The band gap on the k-point mesh and maximum atomic spin moment of crystals of four elements

The band gap on the k-point mesh and maximum atomic spin moment of 10 crystals of four elements are listed below. They were computed with VASP, using PBE+U. A gap below 0.1 eV counts as zero.

| crystal | gap on the k-point mesh (eV) | max. spin moment of an atom (μB) |
|---|---|---|
| Li5VNi4O10 (R-3m) | 0.0 | 1.7 |
| EuCo3Ni2P3 (Cmcm) | 0.0 | 6.7 |
| VCoGeO4 (Pnma) | 0.7 | 2.7 |
| SrTaMnO5 (C2/c) | 1.2 | 3.8 |
| NaScMnO4 (Imma) | 1.2 | 3.2 |
| LuMn3Fe4O12 (Immm) | 1.2 | 4.3 |
| Ba4Ni6MoO16 (Fmm2) | 1.6 | 2.0 |
| V2Fe7Pb4O17 (P1) | 1.7 | 4.3 |
| Rb2CrAgF6 (Fm-3m) | 2.9 | 2.9 |
| SrLa2NiO5 (I4/mcm) | 3.1 | 1.7 |

The data give no clear trend between the band gap on the k-point mesh and the maximum atomic spin moment.